## Exercise: minimum optical phonon frequency, Poisson's ratio and bulk modulus across crystals that contain nickel

Consider 9 crystals that contain nickel. For each of them, minimum optical phonon frequency, Poisson's ratio and bulk modulus were calculated with PET-OMat-S, using UPET, and the results are collected in the table.

```
crystal     structure  min. optical phonon at Γ (cm⁻¹)  Poisson's ratio  bulk modulus (GPa)
Ni3Ag4Rh          R3m                             33.5           0.3436              135.10
NiPdPtSi6        Imm2                             73.5           0.4506              135.66
NiWSi4           C2/m                             87.5           0.3355              161.83
Co3Ni2Pt     I4_1/amd                             84.1           0.2652              168.44
AlNiPt           P3m1                             86.7           0.3451              172.10
FeCoNi3Pt3      P-4m2                             85.9           0.2914              176.86
Co3NiRu           R3m                             84.0           0.2762              198.04
FeNiSi2          P2_1                            173.4           0.2740              206.36
Fe3NiB2          Cmcm                            129.7           0.2792              230.68
```

Reading down the column, FeNiSi2 has the highest minimum optical phonon frequency, 173.4 cm⁻¹, and Ni3Ag4Rh the lowest, 33.5 cm⁻¹. Minimum optical phonon frequency and bulk modulus tend to move together here, a higher minimum optical phonon frequency mostly coming with a higher bulk modulus. NiWSi4 runs against this trend. Its minimum optical phonon frequency is higher than that of Co3NiRu (87.5 cm⁻¹ against 84.0 cm⁻¹), yet its bulk modulus is lower (161.83 GPa against 198.04 GPa). Splitting the table helps. For the 3 crystals that contain iron, the mean minimum optical phonon frequency is 129.7 cm⁻¹, and for the remaining ones it is 74.9 cm⁻¹.